Computed maximum gap near the Fermi level, defect formation energy, maximum shift of a host atom and outward shift of the neighbours across point defects in crystals that contain scandium

The table below lists maximum gap near the Fermi level, defect formation energy, maximum shift of a host atom and outward shift of the neighbours for 11 point defects in crystals that contain scandium, all calculated with PBE in the unnamed code.

| crystal | crystal structure | defect | max. gap near the Fermi level (eV) | defect formation energy (eV) | max. shift of a host atom (Å) | mean outward shift of neighbours (Å) |
|---|---|---|---|---|---|---|
| ScGa2N3 | P6_3mc | Ga vacancy (site 1 of 2), cell of 47 atoms | 0.7 | 6.88 | 0.235 | 0.23 |
| YScGaN3 | P3m1 | N vacancy (next to 3 Sc and 3 Y), cell of 23 atoms | 0.4 | 3.88 | 0.074 | 0.06 |
| LaSc3N4 | Cmmm | La vacancy, cell of 31 atoms | 0.6 | 6.19 | 0.160 | 0.09 |
| Sc2Al2InN5 | Cm | In-on-Al antisite (6-fold site), cell of 30 atoms | 1.8 | 3.24 | 0.376 | 0.15 |
| Sc4In3N7 | C2/m | Sc-on-In antisite (site 2 of 2), cell of 28 atoms | 1.2 | −4.51 | 0.077 | −0.06 |
| ScAl3Ga2N6 | C2/m | Ga vacancy, cell of 35 atoms | 3.0 | 4.42 | 0.120 | 0.11 |
| Y2Sc2InN5 | C2/m | N vacancy (next to 2 In, 1 Sc and 3 Y), cell of 29 atoms | 0.4 | 2.17 | 0.132 | 0.05 |
| ScInO3 | P6_3/mmc | Sc-on-In antisite, cell of 30 atoms | 2.4 | −4.53 | 0.049 | −0.05 |
| Sc2GaInN4 | P3m1 | Ga-on-In antisite, cell of 32 atoms | 1.4 | −1.01 | 0.161 | −0.15 |
| YSc4InN6 | C2 | In-on-Sc antisite (site 1 of 4), cell of 36 atoms | 1.0 | 4.57 | 0.086 | 0.06 |
| Sc7InN8 | C2/m | Sc vacancy (site 4 of 4), cell of 31 atoms | 0.9 | 9.23 | 0.145 | 0.14 |

Crystals with a higher defect formation energy mostly have a larger outward shift of the neighbours as well, though not in every case. Not every crystal follows the trend. For the La vacancy in LaSc3N4 the defect formation energy is 6.19 eV, higher than the 3.24 eV of the In-on-Al antisite in Sc2Al2InN5, and still its outward shift of the neighbours (0.09 Å) is smaller than that of the In-on-Al antisite in Sc2Al2InN5 (0.15 Å). There is also a mismatch between the Ga-on-In antisite in Sc2GaInN4 and the Sc-on-In antisite in ScInO3. With −1.01 eV, the Ga-on-In antisite in Sc2GaInN4 has a higher defect formation energy than the Sc-on-In antisite in ScInO3 at −4.53 eV, and still the outward shift of the neighbours of the Ga-on-In antisite in Sc2GaInN4, −0.15 Å, is smaller than the −0.05 Å found for the Sc-on-In antisite in ScInO3.

Energies refer to neutral defects, with atoms exchanged with the pure elements.